Calculated density and volume per atom of crystals that contain bromine

Using PBE as implemented in VASP, we computed the density and volume per atom of 13 crystals that contain bromine. The table below summarizes these values. Unlike the other columns, the mean atomic mass comes from the formula rather than from the calculations.

| crystal | mean atomic mass (u) | density (g/cm³) | volume per atom (Å³) |
|---|---|---|---|
| Ta3S4Br (Pm-3m) | 93.9 | 9.089 | 17.1 |
| Nb3Br2 (R-3c) | 87.7 | 7.570 | 19.2 |
| LuIn2BrO2 (P4/mmm) | 86.1 | 6.856 | 20.9 |
| ReBr2 (fluorite) | 115.3 | 9.168 | 20.9 |
| GeBr (CsCl type) | 76.3 | 5.371 | 23.6 |
| GeBiS2Br (P4/mmm) | 85.1 | 5.865 | 24.1 |
| Ta3Br2 (P6/mmm) | 140.5 | 9.041 | 25.8 |
| CoBr4 (Im-3m) | 75.7 | 4.680 | 26.9 |
| Si5Br2 (Pmmm) | 42.9 | 2.293 | 31.1 |
| CdBr3 (P4/mmm) | 88.0 | 4.620 | 31.6 |
| Dy3Br (P6/mmm) | 141.9 | 7.127 | 33.0 |
| KBr (CsCl type) | 59.5 | 2.989 | 33.1 |
| K3ScBr6 (Fm-3m) | 64.2 | 2.774 | 38.4 |

The largest volume per atom in the table belongs to K3ScBr6 (38.4 Å³), and the smallest belongs to Ta3S4Br (17.1 Å³). There is a broad tendency for the volume per atom to be smaller in crystals whose density is higher.

The trend does not hold for Ta3Br2 and LuIn2BrO2. Although the density of Ta3Br2, 9.041 g/cm³, is higher than that of LuIn2BrO2, 6.856 g/cm³, its volume per atom is larger, at 25.8 Å³ against 20.9 Å³. The higher density of Ta3Br2 compared with LuIn2BrO2, despite its larger volume per atom, follows from its mean atomic mass of 140.5 u, which exceeds the 86.1 u of LuIn2BrO2. The same kind of exception also appears for Dy3Br and GeBr, where the higher density belongs to Dy3Br (7.127 g/cm³ against 5.371 g/cm³) and yet the volume per atom of Dy3Br is larger, at 33.0 Å³ compared with 23.6 Å³ for GeBr. Density is the mean atomic mass divided by the volume per atom, so Dy3Br can be denser than GeBr while taking up more room per atom. Its atoms average 141.9 u, compared with 76.3 u for GeBr. Because PBE usually overestimates volumes slightly, the densities derived from it are slightly too low.